**Calculated volume per atom and density for crystals that contain niobium**

Let us work through a set of 15 crystals that contain niobium. Their volume per atom and density were calculated with UPET 0.3.1 at the PET-OMAD-S level and are listed below. Note the difference in kind here: the mean atomic mass comes from the formula alone, not from the calculations.

```
crystal     structure  volume per atom (Å³)  mean atomic mass (u)  density (g/cm³)
KLaTiNbO6       F-43m                12.390                    41              5.6
ScNbPb2O6      P4/mmm                13.306                    65              8.1
TiNb4C2N3        R-3m                10.521                    49              7.7
NbV3            Fm-3m                14.091                    61              7.2
NbW3             R-3m                16.567                   161             16.1
NbMo           P4/mmm                16.351                    94              9.6
HfTa2Nb2C5       C2/m                11.195                    79             11.7
TaNbP2          P-6m2                15.488                    84              9.0
Zr2NbO6         P-3m1                10.572                    41              6.5
Nb3W2            Fmmm                16.750                   129             12.8
TaNbTe8          P422                28.767                   129              7.5
Sr2Nb2O7         C2/m                17.570                    43              4.1
NbSiC2          P-4m2                12.169                    36              4.9
Ta2NbWGe8        Pmmm                15.665                   102             10.8
NbW2MoSi8        P2/m                13.599                    65              7.9
```

As a rule, volume per atom and mean atomic mass move together in this table. A larger volume per atom tends to come with a higher mean atomic mass, though not in every case. Compare Sr2Nb2O7 and HfTa2Nb2C5. Sr2Nb2O7 has the larger volume per atom, 17.570 Å³ against 11.195 Å³. But its mean atomic mass, 43 u, is lower than the 79 u of HfTa2Nb2C5. Calculations like these do not show whether all of these crystals can be made, and some of them exist only on paper.